# Data for nitrogen interstitials: defect formation energy and density of states near the Fermi level

The table below lists the defect formation energy and density of states near the Fermi level of 18 nitrogen interstitials, as calculated with LDA in VASP 6.6.1.

| crystal | crystal structure | defect | defect formation energy (eV) | DOS within 0.4 eV of the Fermi level (states/eV per atom) |
|---|---|---|---|---|
| Mo3Si | Pm-3n | N interstitial, cell of 33 atoms | 1.71 | 0.5 |
| Ta2NbAl9 | C2/m | N interstitial, cell of 37 atoms | 0.00 | 0.2 |
| LiMg2Ga | Heusler | N interstitial, cell of 33 atoms | -1.31 | 0.2 |
| TiTaAl6 | Cmmm | N interstitial, cell of 33 atoms | -0.67 | 0.3 |
| ScBe5 | P6/mmm | N interstitial, cell of 37 atoms | -1.02 | 0.2 |
| NbN | WC type | N interstitial, cell of 37 atoms | 7.12 | 0.2 |
| CuGeAs | half-Heusler | N interstitial, cell of 25 atoms | 1.58 | 0.3 |
| LaSe | rock salt | N interstitial, cell of 33 atoms | -1.42 | 0.5 |
| WMo3N4 | P-6m2 | N interstitial, cell of 33 atoms | 2.67 | 0.4 |
| TaNbC2 | P4/mmm | N interstitial, cell of 33 atoms | 3.41 | 0.3 |
| MoN | P6_3/mmc | N interstitial, cell of 33 atoms | 2.91 | 0.4 |
| Ru3OsB8 | Amm2 | N interstitial, cell of 37 atoms | 2.87 | 0.2 |
| TaMoN2 | P-3m1 | N interstitial, cell of 37 atoms | 2.89 | 0.3 |
| HfN | rock salt | N interstitial, cell of 33 atoms | 7.26 | 0.3 |
| AlIr | CsCl type | N interstitial, cell of 33 atoms | 2.85 | 0.2 |
| TiN | rock salt | N interstitial, cell of 55 atoms | 8.57 | 0.4 |
| Ta6CN2 | P312 | N interstitial, cell of 28 atoms | -1.08 | 0.4 |
| YPt2 | cubic Laves | N interstitial, cell of 25 atoms | 0.67 | 0.6 |

The defect formation energy and the density of states near the Fermi level do not appear to be related in any clear way here. The 7 crystals that contain nitrogen have a mean defect formation energy of 4.33 eV, the others one of 0.79 eV.